### Table of effective electron mass and band gap for crystals of four elements

This entry gives effective electron mass and band gap for 8 crystals of four elements. The values come from LMBJ calculations in VASP. Structures were relaxed with HSE06 before these calculations. Mean atomic mass comes from the formula alone, not from the calculations.

```
crystal      structure  mean atomic mass (u)  electron mass (mₑ)  band gap (eV)
In6TeSe2S12       I4/m                  64.7               0.397           2.17
BaSrHf2O6         Imm2                  67.8               0.677           5.47
Al7GaP4N4           P1                  27.4               0.463           1.08
ZnCdSi2As4         I-4                  66.7               0.128           1.67
BaSrZr2O6         Imm2                  50.3               0.772           4.54
Al5Ga3P4N4          P1                  32.8               0.474           1.20
In6Te2SeS12       I4/m                  67.0               0.418           2.19
Zn4SiSn3P8          C2                  55.8               0.379           1.87
```

The largest band gap is that of BaSrHf2O6, at 5.47 eV. The smallest band gap is that of Al7GaP4N4, at 1.08 eV. The mean atomic mass follows the band gap in most cases. A larger band gap tends to mean a higher mean atomic mass. Compare BaSrZr2O6 with ZnCdSi2As4. BaSrZr2O6 has the larger band gap (4.54 eV against 1.67 eV), but its mean atomic mass is lower (50.3 u against 66.7 u). Split the table by whether the crystals contain phosphorus. The 3 that do have a mean band gap of 1.38 eV. The others average 3.21 eV.